**Table of density and mean nearest-neighbour distance for crystals of two elements**

Listed below are 14 crystals of two elements with their density and mean nearest-neighbour distance, calculated in the unnamed code at the PBE level. The calculations do not determine the mean atomic mass, which the formula gives.

| crystal | structure | density (g/cm³) | mean atomic mass (u) | mean nearest-neighbour distance (Å) |
|---|---|---|---|---|
| AlNi | P2_13 | 5.7 | 43 | 2.4145 |
| ZnPb3 | P6_3/mmc | 10.0 | 172 | 3.3668 |
| SiC11 | Cm | 3.4 | 13 | 1.5676 |
| ZnTe | P6_222 | 6.0 | 96 | 2.7149 |
| ZrTe | WC type | 7.5 | 109 | 2.9294 |
| Ta2Ag | Cmmm | 14.5 | 157 | 2.7898 |
| PtSn | NiAs type | 12.5 | 157 | 2.7682 |
| TiAl4 | C2/m | 3.1 | 31 | 2.7937 |
| IrSn4 | Ccce | 9.3 | 133 | 2.7824 |
| Al4Cu15 | P4/mmm | 7.2 | 56 | 2.5548 |
| Au5W3 | Im-3m | 18.6 | 192 | 2.8155 |
| Si7C | Pm | 2.5 | 26 | 2.1449 |
| YSn3 | Cu3Au type | 7.0 | 111 | 3.3410 |
| ReB2 | P6_3/mmc | 12.5 | 69 | 1.9614 |

In most cases, a larger mean nearest-neighbour distance goes with a higher mean atomic mass. TiAl4 and ZnTe depart from this tendency. The mean nearest-neighbour distance of TiAl4 is larger (2.7937 Å against 2.7149 Å), but its mean atomic mass is lower (31 u against 96 u).

ZnPb3 shows the largest mean nearest-neighbour distance in the table, 3.3668 Å. The smallest mean nearest-neighbour distance, 1.5676 Å, belongs to SiC11. PtSn and TiAl4 have nearly the same mean nearest-neighbour distance (2.7682 Å and 2.7937 Å) but clearly different mean atomic masses (157 u and 31 u).